## Electron affinity, minimum direct gap and ionisation energy for a set of films with (100) faces

In the table below are the electron affinity, minimum direct gap and ionisation energy of 14 films with (100) faces. These values were not taken from elsewhere but calculated by us with SCAN in VASP 6.6.1. Structural relaxation had already been carried out with PBE before these values were calculated.

<table>
<tr><th>crystal</th><th>crystal structure</th><th>film</th><th>electron affinity (eV)</th><th>minimum direct gap (eV)</th><th>ionisation energy (eV)</th></tr>
<tr><td>Li2AgSb(100)</td><td>Cmcm</td><td>12.1 Å</td><td>2.9</td><td>0.6</td><td>3.4</td></tr>
<tr><td>Si5Ge(100)</td><td>Imm2</td><td>5.8 Å, H-capped</td><td>3.3</td><td>1.7</td><td>5.0</td></tr>
<tr><td>GaPSe4(100)</td><td>I-4</td><td>12.0 Å</td><td>4.5</td><td>1.7</td><td>6.1</td></tr>
<tr><td>In2SeS(100)</td><td>Pmn2_1</td><td>6.1 Å</td><td>4.7</td><td>0.9</td><td>5.6</td></tr>
<tr><td>Na3HF2(100)</td><td>C2/m</td><td>10.0 Å</td><td>0.6</td><td>4.2</td><td>4.7</td></tr>
<tr><td>HfO2(100)</td><td>P4_2/nmc</td><td>9.0 Å</td><td>1.8</td><td>3.7</td><td>5.4</td></tr>
<tr><td>Cs2TeC2SN2(100)</td><td>–</td><td>8 Å, Te at the surface</td><td>1.3</td><td>4.1</td><td>5.4</td></tr>
<tr><td>CaMgH4(100)</td><td>P2_1/m</td><td>11.5 Å</td><td>3.1</td><td>3.4</td><td>6.1</td></tr>
<tr><td>Si5Ge2C(100)</td><td>I-4</td><td>5.3 Å</td><td>4.3</td><td>0.9</td><td>5.1</td></tr>
<tr><td>YAl3N4(100)</td><td>C2/m</td><td>19.8 Å</td><td>2.3</td><td>1.4</td><td>3.7</td></tr>
<tr><td>BaBrCl(100)</td><td>P4/nmm</td><td>9.9 Å</td><td>1.7</td><td>5.4</td><td>7.1</td></tr>
<tr><td>Al2Ga3Sb2As3(100)</td><td>I-4m2</td><td>4.2 Å</td><td>4.0</td><td>1.1</td><td>5.2</td></tr>
<tr><td>GaIn4As5(100)</td><td>Imm2</td><td>8.6 Å</td><td>4.1</td><td>1.0</td><td>5.1</td></tr>
<tr><td>SiGe2Sn(100)</td><td>C2/m</td><td>20.5 Å, H-capped</td><td>4.2</td><td>0.2</td><td>4.4</td></tr>
</table>

Among these crystals, In2SeS(100) has the largest electron affinity, at 4.7 eV, while Na3HF2(100) has the smallest, at 0.6 eV. Looking across the table, the electron affinity and the minimum direct gap mostly move in opposite directions, so that a larger electron affinity usually comes with a smaller minimum direct gap. This tendency does not hold everywhere. GaPSe4(100) has a larger electron affinity than Li2AgSb(100) (4.5 eV against 2.9 eV), yet its minimum direct gap of 1.7 eV is larger than the 0.6 eV of Li2AgSb(100). If we group together the 3 crystals that contain gallium, their mean electron affinity comes to 4.2 eV, while the other crystals average 2.7 eV.